The table below lists the band gaps of 12 crystals of two elements, as calculated with PBE+D3(BJ) in CP2K 2026.2. The structures used here are those obtained from a previous relaxation with r2SCAN. The column of mean atomic mass is obtained from the formula of each crystal rather than from the calculations.

```
crystal    structure  band gap (eV)  mean atomic mass (u)
CaH2            Pnma          3.016                  14.0
SiC             Pmma          0.000                  20.0
RbC8            Fddd          0.000                  20.2
CsI3            Pnma          1.803                 128.4
SiC      zinc blende          1.413                  20.0
CaH2        P6_3/mmc          0.640                  14.0
BaH2            Pnma          2.825                  46.4
CdP2          Pna2_1          1.469                  58.1
Zn3As2      P4_2/nmc          0.000                  69.2
SrB6           Pm-3m          0.000                  21.8
Mg3As2      P4_2/nmc          1.202                  44.6
GeO2            Pccn          3.295                  34.9
```

With a mean atomic mass of 20.2 u, RbC8 closely matches SiC (zinc blende) (20.0 u), but the band gap of RbC8, 0.000 eV, is clearly distinct from the 1.413 eV of SiC (zinc blende). The mean atomic mass and the band gap show no discernible correlation here. The mean band gap is 2.160 eV among the 3 crystals that contain hydrogen and 1.020 eV among those that do not.